For 9 crystals that contain phosphorus, the effective hole mass and effective electron mass were calculated with r2SCAN+rVV10 in VASP 6.6.1 and are given in the table. Structures relaxed beforehand with rev-vdW-DF2 were used. The mean atomic mass is not a calculated result but follows from the formula.

| crystal | structure | hole mass (mₑ) | mean atomic mass (u) | electron mass (mₑ) |
|---|---|---|---|---|
| Al2PN | P-6m2 | 1.3 | 25 | 0.181 |
| B2PN | P-6m2 | 0.1 | 17 | 0.266 |
| AlB3P2N2 | P-6m2 | 0.2 | 19 | 0.323 |
| GaB3P2N2 | P-6m2 | 0.2 | 24 | 0.344 |
| GaB3P2N2 | P3m1 | 1.4 | 24 | 0.348 |
| YbGePI | R3m | 0.5 | 101 | 0.446 |
| PtSnP2Se6 | C2 | 1.9 | 85 | 0.543 |
| CrPS4 | C2/m | 1.1 | 35 | 0.893 |
| CrPCl | P3m1 | 0.9 | 39 | 0.943 |

An effective electron mass of 0.943 mₑ is calculated for CrPCl, the largest value in the table. The smallest, 0.181 mₑ, belongs to Al2PN. Crystals with a larger effective electron mass tend to have a higher mean atomic mass as well. AlB3P2N2 does not follow this tendency. Compared with Al2PN, it has the larger effective electron mass (0.323 mₑ against 0.181 mₑ), but the lower mean atomic mass (19 u against 25 u).